Computed values: surface energy and band gap of films with (001) faces that contain oxygen

Each row is one of 15 films with (001) faces that contain oxygen. The surface energy and band gap come from calculations with PBEsol. The program was Quantum ESPRESSO.

| crystal | crystal structure | film | surface energy (J/m²) | band gap (eV) |
|---|---|---|---|---|
| CdSe2O5(001) | C2/c | 7.8 Å | 0.22 | 3.1 |
| ScInO3(001) | C2/m | 19.7 Å | 0.82 | 2.8 |
| CdO(001) | rock salt | 9.4 Å | 0.68 | 0.0 |
| GeO2(001) | I4_1/amd | 4.6 Å | 1.87 | 0.0 |
| MgTi2O5(001) | Cmcm | 10.0 Å | 1.28 | 2.3 |
| LiFeO2(001) | I4_1/amd | 6.1 Å | 0.67 | 0.0 |
| ZrHfO4(001) | P2/c | 10.6 Å | 1.29 | 3.4 |
| WPbO4(001) | I4_1/a | 9.0 Å | 0.33 | 3.1 |
| MgO(001) | rock salt | 8.4 Å | 1.01 | 3.6 |
| Zr2N2O(001) | Pnma | 16.8 Å | 2.16 | 0.8 |
| ZrTiO4(001) | P2/c | 7.6 Å | 1.09 | 2.5 |
| Bi2O3(001) | Pccn | 11.2 Å | 0.96 | 1.7 |
| SnSO(001) | P2_13 | 8.6 Å | 0.67 | 0.7 |
| Mg2ZnO3(001) | Immm | 9.0 Å | 2.16 | 1.4 |
| SiGeO4(001) | P2_1 | 14.0 Å | 1.59 | 2.7 |

The band gap says little about the surface energy here. The two do not follow each other in any clear way.